### Maximum atomic spin moments of crystals of four elements

The maximum atomic spin moments of 8 crystals of four elements were calculated with PBE in GPAW 26.7.0, and the results are collected in the following table. The mean atomic mass is included for reference. It is derived from the formula rather than from the calculations.

| crystal | structure | mean atomic mass (u) | max. spin moment of an atom (μB) |
|---|---|---|---|
| Cs2MoBr3Cl3 | R3m | 79 | 1.6 |
| Mn3Zn2Co6Sb | P-3m1 | 64 | 2.8 |
| VCo4Mo3Si4 | P-43m | 57 | 0.5 |
| Ta2NbVO8 | Cmm2 | 53 | 2.1 |
| HfTi2MoO8 | P422 | 42 | 1.6 |
| HfTi2VO8 | Pmmm | 38 | 1.0 |
| Al4CdCuO8 | F-43m | 29 | 0.6 |
| MnFeC2O6 | R-3 | 23 | 4.4 |

The mean atomic mass shows no systematic dependence on the maximum atomic spin moment for these crystals. With 4.4 μB, MnFeC2O6 has the largest maximum atomic spin moment of all entries, whereas the maximum atomic spin moment of VCo4Mo3Si4, 0.5 μB, is the smallest.

Whether each of these crystals can actually be made is not established by such calculations. Some are known only on paper.